# Fluorine-doped crystals and their change in volume per atom and maximum gap near the Fermi level

The change in volume per atom and maximum gap near the Fermi level given here for 9 fluorine-doped crystals are calculated values, obtained with HSE06 in the unnamed plane-wave code.

```
crystal    crystal structure                     defect  change in volume (%)  max. gap near the Fermi level (eV)
KNbO3                   P4mm  F-doped, cell of 40 atoms                -0.868                                 2.8
BaSi2                   Pnma  F-doped, cell of 24 atoms                 0.437                                 0.6
SrTiO3                I4/mcm  F-doped, cell of 40 atoms                 0.747                                 3.2
Ca2PtO4                 Pbam  F-doped, cell of 28 atoms                 1.671                                 2.1
SrRuTeO6                P312  F-doped, cell of 27 atoms                 1.282                                 1.4
Hf3N4                  I-43d  F-doped, cell of 28 atoms                 1.913                                 2.0
Zn2BiSbO6                R-3  F-doped, cell of 30 atoms                 3.235                                 2.2
CuPN2                  I-42d  F-doped, cell of 32 atoms                 3.261                                 2.8
NiMoO4                  P2/c  F-doped, cell of 24 atoms                 1.341                                 1.8
```

In the present data, the change in volume per atom and the maximum gap near the Fermi level are not related in any evident way. The maximum gap near the Fermi level ranges from 0.6 eV for F-doped BaSi2 to 3.2 eV for F-doped SrTiO3.